# Results for crystals of four elements: exciton binding energy and energy of the first bright exciton

We calculated the exciton binding energy and energy of the first bright exciton of 13 crystals of four elements. The calculations used HSE06+BSE and were run in VASP. Before these calculations, the structures had been relaxed with r2SCAN. The mean atomic mass comes from the formula, not from the calculations.

| crystal | binding energy of the lowest direct exciton (eV) | mean atomic mass (u) | first bright exciton (eV) |
|---|---|---|---|
| CuBC4N4 (P-43m) | 1.6 | 17.8 | 3.493 |
| CuCSN (R3m) | 0.3 | 30.4 | 3.507 |
| MgZrTiO5 (Cmc2_1) | 1.0 | 30.4 | 4.068 |
| Sc2TiSnO7 (Cm) | 1.5 | 33.5 | 4.603 |
| TaNbAl2O8 (P2) | 0.9 | 38.0 | 4.495 |
| Sc2TaNbO8 (P2) | 0.7 | 41.0 | 4.779 |
| BaHfP2O8 (P-3m1) | 1.2 | 42.1 | 5.465 |
| MgTi2PbO6 (Pmm2) | 0.7 | 42.3 | 3.894 |
| Y2TaNbO8 (P2) | 1.1 | 48.3 | 4.867 |
| TaNbIn2O8 (P2) | 0.6 | 52.6 | 4.572 |
| BaHfSb2O8 (P-3m1) | 1.3 | 57.3 | 3.014 |
| Ba3TaNbO8 (R3m) | 1.2 | 62.6 | 5.069 |
| Ba2CuO2F (R-3m) | 1.3 | 64.9 | 2.676 |

In this table, the exciton binding energy and the energy of the first bright exciton show no clear relation. The highest energy of the first bright exciton belongs to BaHfP2O8, at 5.465 eV. The lowest belongs to Ba2CuO2F, at 2.676 eV.